I calculated the work function, maximum atomic spin moment, surface energy and density of states near the Fermi level of 7 films with (100) faces with PBEsol, running VASP 6.6.1, and set out the values in the table below.

```
crystal        crystal structure    film  work function (eV)  max. spin moment of an atom (μB)  surface energy (J/m²)  DOS within 0.2 eV of the Fermi level (states/eV per atom)
Ni5Pt(100)                  C2/m  12.2 Å                 5.2                               0.8                   2.43                                                        1.7
TiCrO4(100)                 Cmmm  12.7 Å                 6.3                               2.0                   0.72                                                        0.4
CoRh(100)                   C2/m   4.2 Å                 5.2                               2.0                   2.28                                                        1.2
KMnCoAs2(100)              I-4m2   7.6 Å                 3.8                               3.2                   0.99                                                        0.4
Fe2CoNi(100)                Pmma   5.3 Å                 4.8                               2.9                   2.77                                                        1.2
CaMnZn2(100)              P4/nmm   6.1 Å                 3.3                               2.7                   0.71                                                        1.0
MnFeGe2(100)                P2_1  13.9 Å                 4.3                               3.0                   1.65                                                        0.7
```

No crystal in the table exceeds KMnCoAs2(100) in maximum atomic spin moment (3.2 μB), and none falls below Ni5Pt(100) (0.8 μB). There is a tendency, though not a strict one, for the work function to decrease as the maximum atomic spin moment increases. I note an exception in MnFeGe2(100) and CaMnZn2(100). Although MnFeGe2(100) has a larger maximum atomic spin moment (3.0 μB) than CaMnZn2(100) (2.7 μB), its work function of 4.3 eV is larger than the 3.3 eV found for CaMnZn2(100).